## Computed mean nearest-neighbour distance, minimum optical phonon frequency and maximum zone-centre phonon frequency without LO shift, crystals that contain magnesium

The table lists mean nearest-neighbour distance, minimum optical phonon frequency and maximum zone-centre phonon frequency without LO shift for 16 crystals that contain magnesium, calculated with PBE in VASP 6.6.1.

```
crystal	mean nearest-neighbour distance (Å)	min. optical phonon at Γ (cm⁻¹)	max. phonon at Γ, no LO shift (cm⁻¹)
Mg2SiO4 (spinel)	1.796	196	793.6
Mg2Al3GaO8 (C2/m)	1.867	158	722.9
MgMnO2 (R-3m)	2.163	147	505.2
MgNi3C (Pm-3m)	2.068	139	567.8
MgBe3O4 (P3m1)	1.666	130	996.4
Mg2Zn3O5 (Cm)	1.990	105	562.1
Mg2AgPd (P4/mmm)	2.796	94	270.4
MgMnSe2 (P-3m1)	2.738	93	285.7
Li2Mg (cubic Laves)	2.920	82	488.3
MgSnO2 (P3m1)	2.076	81	531.3
MgTlH3 (cubic perovskite)	2.187	77	1101.0
MgZnCd2S4 (I-4)	2.430	65	339.5
MgCd2HgTe4 (Amm2)	2.847	23	239.3
MgTaNbO6 (P4_2nm)	2.003	-56	842.7
MgHfO3 (R3m)	1.998	-67	673.5
Mg3CdF8 (Pm-3m)	2.206	-173	473.2
```

As a rule, though not without exceptions, a crystal with a higher maximum zone-centre phonon frequency without LO shift has a smaller mean nearest-neighbour distance. Not every pair follows this. For MgTlH3 the maximum zone-centre phonon frequency without LO shift is 1101.0 cm⁻¹, for Mg2Zn3O5 it is 562.1 cm⁻¹, yet the mean nearest-neighbour distance of MgTlH3, at 2.187 Å, is larger than the 1.990 Å of Mg2Zn3O5. The mean nearest-neighbour distance is largest for Li2Mg and smallest for MgBe3O4, at 2.920 Å and 1.666 Å. Where the table gives a negative frequency, the mode is imaginary. This form of the structure is thus not stable.